## Crystals that contain indium: calculated volume per atom, density and minimum direct gap

In the following table you will find 18 crystals that contain indium together with their volume per atom, density and minimum direct gap. All of these numbers were calculated with LAK in VASP.

```
crystal              volume per atom (Å³)  density (g/cm³)  minimum direct gap (eV)
AlGaIn2Sb3As (Amm2)                32.043            4.965                      0.2
InAs (zinc blende)                 29.990            5.253                      0.2
AlIn6As7 (R3m)                     29.005            5.072                      0.5
In2AsP (P3m1)                      28.347            4.914                      0.7
GaIn3As3P (Pmm2)                   27.557            5.046                      0.5
AlIn2AsP2 (P3m1)                   25.619            4.251                      1.3
AlInAsP (P3m1)                     25.028            4.108                      1.5
AlInP2 (P-4m2)                     23.505            3.599                      2.6
AlGaInP3 (P3m1)                    22.797            3.696                      1.9
Ga4InP5 (I-4m2)                    22.079            4.126                      2.1
InBP2 (R3m)                        18.904            4.119                      0.6
Sc2Hf2InN5 (R-3m)                  13.345            7.861                      1.0
Y2GaInO6 (R3)                      13.152            5.787                      3.7
Lu2ScInN4 (I-4m2)                  13.101            8.963                      1.3
AlGaInN3 (P3m1)                    12.769            5.495                      1.4
LiInO2 (R-3m)                      11.172            5.713                      3.3
Sc2Al2InN5 (R-3m)                  10.599            5.150                      2.9
InAlN2 (R-3m)                      10.582            6.662                      2.4
```

Of all the crystals here, AlGaIn2Sb3As has the largest volume per atom (32.043 Å³), while InAlN2 has the smallest (10.582 Å³). On the whole, the minimum direct gap is smaller where the volume per atom is larger, though not in every case. The tendency does not hold for AlInP2 and Lu2ScInN4. The volume per atom of AlInP2 is 23.505 Å³ and that of Lu2ScInN4 is 13.101 Å³, but the minimum direct gap of AlInP2, 2.6 eV, is larger than the 1.3 eV of Lu2ScInN4. Y2GaInO6 and Lu2ScInN4 have nearly the same volume per atom, 13.152 Å³ and 13.101 Å³, but clearly different minimum direct gaps: 3.7 eV and 1.3 eV.